# Calculated volume per atom and density for crystals that contain nickel

For this table we calculated the volume per atom and density of 9 crystals that contain nickel, using RPBE as implemented in VASP. Unlike the other columns, the mean atomic mass is worked out from the formula alone.

| crystal | structure | volume per atom (Å³) | mean atomic mass (u) | density (g/cm³) |
|---|---|---|---|---|
| CoNiSi4 | P4/nmm | 13.207 | 38.33 | 4.82 |
| NiSi | P4/mmm | 11.656 | 43.39 | 6.18 |
| NiSi | Pnma | 12.466 | 43.39 | 5.78 |
| TiTaAl4Ni2 | Pmm2 | 14.953 | 56.77 | 6.30 |
| Ni4PtSi3 | R3 | 12.385 | 64.26 | 8.62 |
| Ni2PdPtSi4 | Pm | 14.041 | 66.40 | 7.85 |
| Hf3Ti3Al2Ni | Amm2 | 18.495 | 87.97 | 7.90 |
| NiAg2Pd | Pmmm | 15.991 | 95.21 | 9.89 |
| Zr6NiTe2 | P-62m | 21.785 | 95.69 | 7.29 |

- The volume per atom spans from 11.656 Å³ for NiSi (P4/mmm) up to 21.785 Å³ for Zr6NiTe2.
- Looking at mean atomic mass and volume per atom side by side, most crystals with a higher mean atomic mass also show a larger volume per atom.
- The trend does not hold for Ni4PtSi3 and CoNiSi4. Ni4PtSi3 has a higher mean atomic mass than CoNiSi4 (64.26 u and 38.33 u). Its volume per atom of 12.385 Å³ is still smaller than the 13.207 Å³ of CoNiSi4.